The values in this table are mean nearest-neighbour distance and effective electron mass for 8 sheets that contain selenium, calculated in VASP at the LAK level.

```
crystal,mean nearest-neighbour distance (Å),electron mass (mₑ)
HfSe2,2.693,0.403
W3MoSe8,2.546,0.374
Bi2TeSeS,2.944,0.129
GeSe,2.566,0.334
ScSbSe3,2.760,0.445
PtSe2,2.534,0.318
Sc2TeSeS,2.681,1.068
SrBiSe2F,2.669,0.141
```

Comparing the mean nearest-neighbour distance with the effective electron mass across the table, no obvious trend shows up. With mean nearest-neighbour distances of 2.693 Å and 2.681 Å, HfSe2 and Sc2TeSeS are very close in mean nearest-neighbour distance. Their effective electron masses, 0.403 mₑ and 1.068 mₑ, are not. At the top end of the effective electron mass column sits Sc2TeSeS with 1.068 mₑ. At the bottom end sits Bi2TeSeS with 0.129 mₑ.